**Crystals that contain chlorine: density, effective hole mass, minimum direct gap and effective electron mass**

This table holds density, effective hole mass, minimum direct gap and effective electron mass for 8 crystals that contain chlorine. The values come from TPSS calculations run in VASP 6.6.1.

```json
[
  {"crystal": "NaLiCl2", "structure": "P4/mmm", "density (g/cm³)": 2.1, "hole mass (mₑ)": 1.27, "minimum direct gap (eV)": 5.72, "electron mass (mₑ)": 0.44},
  {"crystal": "Cs3SbAsCl9", "structure": "P3m1", "density (g/cm³)": 3.1, "hole mass (mₑ)": 1.23, "minimum direct gap (eV)": 2.71, "electron mass (mₑ)": 0.81},
  {"crystal": "K2PtCl6", "structure": "Fm-3m", "density (g/cm³)": 3.1, "hole mass (mₑ)": 2.82, "minimum direct gap (eV)": 2.07, "electron mass (mₑ)": 0.84},
  {"crystal": "Rb2AgSbCl6", "structure": "Fm-3m", "density (g/cm³)": 3.3, "hole mass (mₑ)": 0.41, "minimum direct gap (eV)": 2.46, "electron mass (mₑ)": 0.36},
  {"crystal": "CsRbAgSbCl6", "structure": "F-43m", "density (g/cm³)": 3.5, "hole mass (mₑ)": 0.42, "minimum direct gap (eV)": 2.46, "electron mass (mₑ)": 0.36},
  {"crystal": "CsRbAgAsCl6", "structure": "F-43m", "density (g/cm³)": 3.5, "hole mass (mₑ)": 0.42, "minimum direct gap (eV)": 2.41, "electron mass (mₑ)": 0.35},
  {"crystal": "Rb2AgBiCl6", "structure": "Fm-3m", "density (g/cm³)": 3.6, "hole mass (mₑ)": 0.45, "minimum direct gap (eV)": 2.89, "electron mass (mₑ)": 0.38},
  {"crystal": "CsRbAgBiCl6", "structure": "F-43m", "density (g/cm³)": 3.8, "hole mass (mₑ)": 0.45, "minimum direct gap (eV)": 2.88, "electron mass (mₑ)": 0.38}
]
```

K2PtCl6 tops the table in effective electron mass with 0.84 mₑ, while CsRbAgAsCl6 comes last with 0.35 mₑ. There is a tendency for the effective electron mass to be larger in crystals whose effective hole mass is larger. An exception appears with CsRbAgAsCl6 (effective hole mass 0.42 mₑ, effective electron mass 0.35 mₑ) and Rb2AgSbCl6 (effective hole mass 0.41 mₑ, effective electron mass 0.36 mₑ): the crystal with the larger effective hole mass, CsRbAgAsCl6, has the smaller effective electron mass. The effective electron mass grows steadily along CsRbAgAsCl6 0.35 mₑ, CsRbAgSbCl6 0.36 mₑ, CsRbAgBiCl6 0.38 mₑ, where a single element is replaced by the next one down its group. Averaged over the 5 crystals that contain rubidium, the effective electron mass is 0.37 mₑ, against 0.70 mₑ for the rest.